For 14 crystals of three elements, the formation energy, mean nearest-neighbour distance and density of states near the Fermi level listed in the table are results of calculations carried out with SIESTA 5.4.2 at the WC level.

| crystal | structure | formation energy (eV/atom) | mean nearest-neighbour distance (Å) | DOS within 0.2 eV of the Fermi level (states/eV per atom) |
|---|---|---|---|---|
| CuPTe2 | R-3m | 0.1501 | 2.7536 | 0.351 |
| CuAu2Sn | Heusler | 0.0033 | 2.8239 | 0.258 |
| Mn3Zn4Au | Cmmm | -0.0271 | 2.6207 | 0.619 |
| Al2SbAs | P4/mmm | -0.0621 | 2.7656 | 0.519 |
| TaNbMo2 | P2/m | -0.0954 | 2.7500 | 0.648 |
| Al4CuMo | I4/mmm | -0.1825 | 2.5843 | 0.158 |
| AuPdSn8 | C222 | -0.1962 | 2.8163 | 0.403 |
| CuPtSn2 | P-3m1 | -0.2733 | 2.6714 | 0.370 |
| Hf2AlC | Imm2 | -0.3014 | 2.2623 | 0.589 |
| NiPd5Ge3 | Amm2 | -0.5012 | 2.4713 | 0.242 |
| ZnGeS2 | R-3m | -0.5636 | 2.5738 | 0.063 |
| Hf2InC | P6_3/mmc | -0.8019 | 2.4717 | 0.246 |
| VMoN | Imma | -0.8659 | 2.0128 | 0.507 |
| TiCuS2 | P-3m1 | -1.1059 | 2.4533 | 0.606 |

The data suggest that the formation energy is generally higher in crystals whose mean nearest-neighbour distance is larger. A counterexample is provided by AuPdSn8, whose mean nearest-neighbour distance is larger than that of Mn3Zn4Au (2.8163 Å against 2.6207 Å) while its formation energy is lower (-0.1962 eV/atom against -0.0271 eV/atom).

Although the mean nearest-neighbour distances of NiPd5Ge3 (2.4713 Å) and TiCuS2 (2.4533 Å) are almost equal, their formation energies differ markedly, at -0.5012 eV/atom and -1.1059 eV/atom. VMoN has the smallest mean nearest-neighbour distance in the table, 2.0128 Å, whereas that of CuAu2Sn, 2.8239 Å, is the largest.